We ran PBEsol calculations in the unnamed code for 17 chromium-doped crystals. The table shows the resulting substitution energy and maximum atomic spin moment.

```
crystal    crystal structure                      defect  substitution energy (eV)  max. spin moment of an atom (μB)
CaF2                fluorite  Cr-doped, cell of 24 atoms                       6.2                             3.352
Hf3N4                  I-43d  Cr-doped, cell of 28 atoms                       4.5                             1.762
PbTiO3                  P4mm  Cr-doped, cell of 40 atoms                       4.2                             1.560
ZnS                   P6_3mc  Cr-doped, cell of 32 atoms                       1.7                             3.270
Cu2ZnSnS4              I-42m  Cr-doped, cell of 40 atoms                       1.3                             3.098
VO2                     Pnma  Cr-doped, cell of 24 atoms                       1.2                             2.199
Cu                       fcc  Cr-doped, cell of 27 atoms                       1.1                             3.089
MnGa2Se4                 I-4  Cr-doped, cell of 35 atoms                       0.9                             4.192
Fe2CoNi5                Pmmm  Cr-doped, cell of 32 atoms                       0.6                             2.814
MnPd               CsCl type  Cr-doped, cell of 32 atoms                       0.6                             3.866
MnRu2Sb              Heusler  Cr-doped, cell of 32 atoms                       0.3                             3.544
MnSb               NiAs type  Cr-doped, cell of 32 atoms                       0.2                             2.904
Fe2Co3Ge               P-3m1  Cr-doped, cell of 36 atoms                       0.1                             2.807
MoN                  WC type  Cr-doped, cell of 36 atoms                      -0.3                             1.350
BiFeO3                   R3c  Cr-doped, cell of 40 atoms                      -0.3                             3.517
InGaZnO4                 R3m  Cr-doped, cell of 28 atoms                      -0.4                             2.577
NiMoO4                  P2/c  Cr-doped, cell of 24 atoms                      -2.7                             2.325
```

Sorted by maximum atomic spin moment, the crystals show no clear pattern in substitution energy. Cr-doped CaF2 has the highest substitution energy, at 6.2 eV. Cr-doped NiMoO4 has the lowest substitution energy, at -2.7 eV. The energies refer to neutral defects. Atoms added or removed come from or go to the pure elements.